**Maximum shift of a host atom, maximum atomic spin moment and outward shift of the neighbours for a set of indium vacancies**

The table covers 12 indium vacancies. Each row gives maximum shift of a host atom, maximum atomic spin moment and outward shift of the neighbours as calculated with PBE, using Quantum ESPRESSO 7.5.

\begin{tabular}{lrrrrr}
\hline
crystal & crystal structure & defect & max. shift of a host atom (Å) & max. spin moment of an atom (μB) & mean outward shift of neighbours (Å) \\
\hline
GaInN2 & P-4m2 & In vacancy, cell of 31 atoms & 0.153 & 0.478 & 0.1 \\
YAl2InN4 & P3m1 & In vacancy, cell of 31 atoms & 0.174 & 0.501 & 0.1 \\
AlGa2In3N6 & P3m1 & In vacancy (site 1 of 3), cell of 35 atoms & 0.183 & 0.548 & 0.1 \\
GaInO3 & R-3 & In vacancy, cell of 39 atoms & 0.196 & 0.451 & 0.1 \\
AlInO3 & R3c & In vacancy, cell of 39 atoms & 0.199 & 0.416 & 0.1 \\
GaIn3O6 & R3 & In vacancy (site 1 of 3), cell of 39 atoms & 0.215 & 0.429 & 0.2 \\
GaInCu2O4 & P-3m1 & In vacancy, cell of 31 atoms & 0.221 & 0.217 & 0.1 \\
In2O3 & R-3c & In vacancy, cell of 29 atoms & 0.256 & 0.535 & 0.2 \\
GaIn5N6 & P3m1 & In vacancy (site 2 of 5), cell of 35 atoms & 0.271 & 0.601 & 0.2 \\
AlIn3O6 & R3 & In vacancy (site 2 of 3), cell of 39 atoms & 0.342 & 0.414 & 0.2 \\
AlGa2InO6 & R3 & In vacancy, cell of 39 atoms & 0.376 & 0.443 & 0.1 \\
In4PN3 & P-43m & In vacancy, cell of 31 atoms & 0.668 & 0.611 & 0.1 \\
\hline
\end{tabular}

Sorting by maximum shift of a host atom does not bring the maximum atomic spin moment into any clear order in this set.